**Crystals that contain oxygen: band gaps**

The table lists band gaps for 9 crystals that contain oxygen, calculated with LDA in Quantum ESPRESSO. The crystal structures had been relaxed with PBE before these calculations. The mean atomic mass is not a result of the calculations. It follows directly from the formula.

\begin{tabular}{lrrr}
\hline
crystal & structure & band gap (eV) & mean atomic mass (u) \\
\hline
BaTiAl2O6 & P4/mmm & 0.387 & 33.52 \\
NaCuO & P4/mmm & 0.352 & 34.18 \\
ZrTiGe2O6 & Amm2 & 1.561 & 38.03 \\
MgSnO2 & P4/nmm & 1.948 & 43.75 \\
Sr2CoIrO6 & I4/m & 0.000 & 52.24 \\
InCuO2 & P6\_3/mmc & 0.189 & 52.59 \\
Sr2TaSnO6 & P4/mmm & 0.000 & 57.09 \\
ZrNbPb2O6 & P4/mmm & 0.000 & 69.45 \\
TaSnPb2O6 & P4/mmm & 0.000 & 81.01 \\
\hline
\end{tabular}

There is a tendency for the mean atomic mass to be lower in crystals whose band gap is larger. Compare MgSnO2 with BaTiAl2O6. With 1.948 eV, MgSnO2 has a larger band gap than BaTiAl2O6 (0.387 eV), and still its mean atomic mass of 43.75 u is higher than that of BaTiAl2O6, which is 33.52 u.